## Computed Poisson's ratio, maximum zone-centre phonon frequency without LO shift and longitudinal speed of sound for crystals that contain bismuth

The 12 crystals that contain bismuth in the table were treated with PBE in Quantum ESPRESSO, and their Poisson's ratio, maximum zone-centre phonon frequency without LO shift and longitudinal speed of sound are given as calculated.

| crystal | Poisson's ratio | max. phonon at Γ, no LO shift (cm⁻¹) | longitudinal speed of sound (km/s) |
|---|---|---|---|
| LaBi (rock salt) | 0.2674 | 102.0 | 3.264 |
| YBi (rock salt) | 0.2639 | 138.2 | 3.508 |
| YPdBi (half-Heusler) | 0.2974 | 152.5 | 3.804 |
| YPtBi (half-Heusler) | 0.3003 | 154.6 | 3.655 |
| YNiBi (half-Heusler) | 0.2461 | 174.8 | 4.091 |
| ScBi (rock salt) | 0.2753 | 184.0 | 3.622 |
| Al2BiAs (P-4m2) | 0.2626 | 316.2 | 4.067 |
| InBiN2 (R-3m) | 0.2928 | 436.1 | 4.827 |
| AgBiO2 (Pmc2_1) | 0.3723 | 464.6 | 2.667 |
| BiVO4 (Cmmm) | 0.3260 | 670.5 | 5.800 |
| ScAl2BiO6 (R3) | 0.2601 | 691.8 | 6.606 |
| Li2NbBiO6 (R-3) | 0.2393 | 724.3 | 6.062 |

Ordered by longitudinal speed of sound, the crystals fall roughly into the same order of maximum zone-centre phonon frequency without LO shift. One departure from this trend concerns YPdBi and AgBiO2. Although the longitudinal speed of sound of YPdBi is higher (3.804 km/s versus 2.667 km/s), its maximum zone-centre phonon frequency without LO shift is lower (152.5 cm⁻¹ versus 464.6 cm⁻¹). The 4 crystals that contain oxygen have a mean maximum zone-centre phonon frequency without LO shift of 637.8 cm⁻¹, the others one of 207.3 cm⁻¹. Moving down the group gives a steady decline in maximum zone-centre phonon frequency without LO shift: ScBi 184.0 cm⁻¹, YBi 138.2 cm⁻¹, LaBi 102.0 cm⁻¹. Li2NbBiO6 has the highest maximum zone-centre phonon frequency without LO shift in the table, at 724.3 cm⁻¹, and LaBi the lowest, at 102.0 cm⁻¹.